# Calculated minimum direct gaps for crystals that contain fluorine

For 9 crystals that contain fluorine, I calculated the minimum direct gaps with r2SCAN in VASP 6.6.1, and the results are in the table below. For the geometries, I used structures relaxed with PBEsol. Unlike the other columns, the mean atomic mass is simply worked out from the formula.

| crystal | mean atomic mass (u) | minimum direct gap (eV) |
|---|---|---|
| K2NaScF6 (Fm-3m) | 26.0 | 7.87 |
| BaSnF6 (R-3) | 46.3 | 6.75 |
| CsRbSnF6 (P3m1) | 50.1 | 6.50 |
| CaClF (P4/nmm) | 31.5 | 6.28 |
| SnF2 (fluorite) | 52.2 | 3.75 |
| K2AgF3 (P-3m1) | 40.5 | 2.56 |
| Mg2Hg2OF6 (Pmmn) | 52.7 | 2.43 |
| Cs2InBiF6 (Fm-3m) | 70.4 | 2.19 |
| Sr2SbF (P4/mmm) | 79.0 | 0.28 |

- Looking at minimum direct gap, K2NaScF6 comes out highest at 7.87 eV and Sr2SbF lowest at 0.28 eV.
- Where the mean atomic mass is higher, the minimum direct gap tends to be smaller.
- BaSnF6 doesn't follow this. Its mean atomic mass is higher than that of CaClF (46.3 u against 31.5 u), yet its minimum direct gap, 6.75 eV, is larger than the 6.28 eV of CaClF.
- Likewise, CsRbSnF6 has a higher mean atomic mass than K2AgF3, 50.1 u against 40.5 u, but a larger minimum direct gap, 6.50 eV against 2.56 eV.

Whether all of these crystals can be made is not something these calculations tell us. Some are known only on paper.